For 13 crystals that contain caesium, I calculated the band gaps with r2SCAN+D4 in VASP, and the results are in the table below. Before these calculations, I relaxed the structures with r2SCAN. Unlike the other columns, the mean atomic mass is simply worked out from the formula.

| crystal | structure | mean atomic mass (u) | band gap (eV) |
|---|---|---|---|
| Cs3Sb | P6_3/mmc | 130 | 0.000 |
| Cs3As | P6_3/mmc | 118 | 0.000 |
| Cs2TlAuI6 | P4/mmm | 143 | 0.000 |
| Cs3Bi | P6_3/mmc | 152 | 0.000 |
| Cs2SeBrF6 | Fm-3m | 54 | 0.000 |
| CsAuBr3 | I4/mmm | 114 | 0.668 |
| CsAuCl3 | I4/mmm | 87 | 0.776 |
| Cs3Bi | Fm-3m | 152 | 0.787 |
| CsAuI3 | I4/mmm | 142 | 0.814 |
| Cs2Tl2Br3Cl3 | Fmm2 | 102 | 0.863 |
| Cs2O | R-3m | 94 | 1.296 |
| CsCdBr3 | P6_3/mmc | 97 | 3.559 |
| CsI | rock salt | 130 | 4.452 |

As far as this table goes, knowing the mean atomic mass tells you little about the band gap.